Set: 14 crystals of space group P4/nmm. Quantities: entropy at 298 K and elastic constant C44. Source: PBEsol calculations in VASP 6.6.1.

| crystal | entropy at 298 K (J/(K·mol of atoms)) | C44 (GPa) |
|---|---|---|
| VRuN | 21.5 | 165.9 |
| TaRuN | 27.0 | 144.6 |
| TiAu | 35.2 | 100.8 |
| TiCu | 29.7 | 95.5 |
| ZrSiSe | 26.4 | 88.9 |
| HfCd | 43.9 | 61.3 |
| YCuAs2 | 35.3 | 55.5 |
| Cu2Sb | 39.4 | 43.4 |
| SrBrF | 36.0 | 28.0 |
| SrAgTeF | 41.0 | 27.4 |
| BaIF | 42.5 | 21.8 |
| PbClF | 39.2 | 20.8 |
| BaICl | 46.9 | 13.0 |
| KNaTe | 44.8 | 9.3 |

- In most cases, where the elastic constant C44 is higher, the entropy at 298 K is lower.
- The trend fails for HfCd against PbClF. Elastic constant C44: 61.3 GPa and 20.8 GPa. Entropy at 298 K: 43.9 J/(K·mol of atoms) and 39.2 J/(K·mol of atoms). The entropy at 298 K of HfCd is higher despite the higher elastic constant C44.
- The entropy at 298 K spans from 21.5 J/(K·mol of atoms) for VRuN to 46.9 J/(K·mol of atoms) for BaICl.